Crystals of four elements, with calculated formation energy and net spin moment per atom

Values of formation energy and net spin moment per atom for 9 crystals of four elements. They were calculated in VASP with PBE+U. The mean atomic mass is not a calculated result. It follows from the formula.

```
crystal              mean atomic mass (u)  formation energy (eV/atom)  net moment per atom (μB)
Li3Mn2CoO6 (P1)                      23.8                       −2.02                      0.00
K3CaNi2F9 (P4/mmm)                   29.7                       −3.00                      0.00
Mn2NiWO6 (R3)                        44.8                       −1.96                      0.20
CsCaVF6 (Imma)                       37.5                       −3.58                      0.00
SrCr2Sb2O8 (R-3)                     43.3                       −2.10                      0.46
Na2Cr3SnO8 (P6_3mc)                  32.0                       −2.10                      0.57
Cr2NiPtO6 (Cmmm)                     45.4                       −1.62                      0.63
KLiMnO3 (Cmcm)                       24.8                       −1.94                      0.00
Eu4Mg15AlCu4 (Cmmm)                  52.2                       −0.06                      1.22
```

Split the table by whether the crystals contain manganese. The 3 that do have a mean net spin moment per atom of 0.07 μB. The others average 0.48 μB. The net spin moment per atom follows the mean atomic mass in most cases. A higher mean atomic mass tends to mean a larger net spin moment per atom. Compare Mn2NiWO6 with Na2Cr3SnO8. Mn2NiWO6 has the higher mean atomic mass (44.8 u against 32.0 u), but its net spin moment per atom is smaller (0.20 μB against 0.57 μB).